Table contents: mean nearest-neighbour distance, elastic constant C13 and Poisson's ratio of 9 crystals that contain zinc, from Stillinger-Weber calculations performed with LAMMPS.

| crystal | structure | mean nearest-neighbour distance (Å) | C13 (GPa) | Poisson's ratio |
|---|---|---|---|---|
| Zn7Se3S4 | R3m | 2.37 | 60.2 | 0.339 |
| Zn5CdTeS5 | P3m1 | 2.39 | 68.9 | 0.353 |
| Zn2CdSe3 | P3m1 | 2.48 | 36.6 | 0.293 |
| ZnHg4S5 | R3m | 2.47 | 55.9 | 0.347 |
| ZnCd2Te3 | I-4m2 | 2.73 | 34.4 | 0.311 |
| ZnCdTe2 | I-42d | 2.69 | 38.1 | 0.314 |
| HgZnTe2 | P6_3mc | 2.68 | 32.9 | 0.341 |
| Zn3Cd3Te5S | P3m1 | 2.63 | 32.2 | 0.307 |
| Zn6TeSe4S | P3m1 | 2.45 | 50.2 | 0.317 |

Crystals with a higher elastic constant C13 tend to have a smaller mean nearest-neighbour distance. Compared with Zn3Cd3Te5S, ZnCd2Te3 has a higher elastic constant C13 (34.4 GPa against 32.2 GPa), while its mean nearest-neighbour distance is larger (2.73 Å against 2.63 Å). ZnCd2Te3 has the largest mean nearest-neighbour distance in the table (2.73 Å), and Zn7Se3S4 has the smallest mean nearest-neighbour distance (2.37 Å).